### Calculated density of states near the Fermi level and Fermi velocity of crystals of space group P4/mmm that contain gold

For this part of the work we calculated the density of states near the Fermi level and Fermi velocity of 10 crystals of space group P4/mmm that contain gold, using PBEsol as implemented in GPAW, and the results are collected in the table below. Unlike the other columns, the mean atomic mass was not calculated but taken from the formula of each crystal.

| crystal | mean atomic mass (u) | DOS within 0.2 eV of the Fermi level (states/eV per atom) | mean Fermi velocity (×10⁵ m/s) |
|---|---|---|---|
| Cu2AuSn | 111 | 0.30 | 10.5 |
| TlAuAs2 | 138 | 0.40 | 8.1 |
| BaMnAu2 | 147 | 0.67 | 4.8 |
| LaMnAu2 | 147 | 0.64 | 4.4 |
| Zn2CrAu | 95 | 0.47 | 4.1 |
| Ga2FeAu | 98 | 0.49 | 4.0 |
| Ni2AuSn | 108 | 0.59 | 3.8 |
| Mn2AuIr | 125 | 1.11 | 2.8 |
| V2CrAu | 88 | 1.07 | 2.7 |
| V2CoAu | 89 | 1.42 | 2.4 |

The table suggests that a higher Fermi velocity goes, more often than not, with a lower density of states near the Fermi level. Against this trend, BaMnAu2 combines a higher Fermi velocity than Ga2FeAu (4.8 ×10⁵ m/s versus 4.0 ×10⁵ m/s) with a density of states near the Fermi level that is higher (0.67 states/eV per atom versus 0.49 states/eV per atom).